I ran optB88-vdW calculations in CP2K 2026.2 on 6 crystals that contain hydrogen to get their volume per atom and effective electron mass. The table gives the results. The column with mean atomic mass is taken from the formula, not from any calculation.

```json
[
  {"crystal": "CaH2", "structure": "Pnma", "volume per atom (Å³)": 11.6, "electron mass (mₑ)": 0.76, "mean atomic mass (u)": 14.0},
  {"crystal": "CdH2O2", "structure": "P-3m1", "volume per atom (Å³)": 10.3, "electron mass (mₑ)": 0.31, "mean atomic mass (u)": 29.3},
  {"crystal": "SrH2", "structure": "Pnma", "volume per atom (Å³)": 14.7, "electron mass (mₑ)": 0.62, "mean atomic mass (u)": 29.9},
  {"crystal": "BaH2", "structure": "Pnma", "volume per atom (Å³)": 18.5, "electron mass (mₑ)": 0.62, "mean atomic mass (u)": 46.4},
  {"crystal": "CsKHCl", "structure": "P4mm", "volume per atom (Å³)": 33.0, "electron mass (mₑ)": 0.84, "mean atomic mass (u)": 52.1},
  {"crystal": "Cs2PtH3F3", "structure": "Fmm2", "volume per atom (Å³)": 19.0, "electron mass (mₑ)": 2.13, "mean atomic mass (u)": 57.9}
]
```

Where the effective electron mass is larger, the volume per atom tends to be larger too, with some exceptions. An exception I find is CaH2, whose effective electron mass (0.76 mₑ) is larger than that of BaH2 (0.62 mₑ) while its volume per atom (11.6 Å³) is smaller than that of BaH2 (18.5 Å³). The effective electron mass ranges from 0.31 mₑ for CdH2O2 to 2.13 mₑ for Cs2PtH3F3.